This table gives calculated change in volume per atom and distance to the site's neighbours for 13 point defects in crystals that contain tin. The method is PBEsol, and the program is the unnamed code.

```
crystal     crystal structure                      defect  change in volume (%)  mean distance to neighbours (Å)
CoSn2                  I4/mcm                      25% Sb                 0.775                             3.13
CdSiSnO5                 C2/c  In-doped, cell of 32 atoms                 3.707                             2.02
Cu2HgSnTe4              I-42m                      10% Pb                 3.451                             3.08
BeCdSn2As4              I-42m  Li-doped, cell of 40 atoms                 1.137                             2.40
TiSnPb2O6                P4mm   Y-doped, cell of 40 atoms                 3.634                             2.23
Ge3Sn                   P-3m1  Sb-doped, cell of 32 atoms                 1.882                             2.76
MgSnO3                    R-3                    12.5% Al                -1.771                             1.95
SiGe4Sn2Pb                 Pm                      25% Bi                 2.166                             2.76
InAg6Sn                P4/mmm  Cd-doped, cell of 32 atoms                -0.297                             2.92
Sn3Te2Se                P-3m1   N-doped, cell of 24 atoms                -1.782                             2.82
Si5Sn                   P-3m1                      2.5% P                -0.237                             2.38
SnS2                    Fd-3m                    12.5% Au                -1.198                             2.49
Ti2Sn                P6_3/mmc  Al-doped, cell of 36 atoms                -0.744                             2.85
```

In-doped CdSiSnO5 has the largest change in volume per atom in the table, 3.707 %, and N-doped Sn3Te2Se has the smallest, at -1.782 %. The change in volume per atom does not follow the distance to the site's neighbours in any clear way within this set.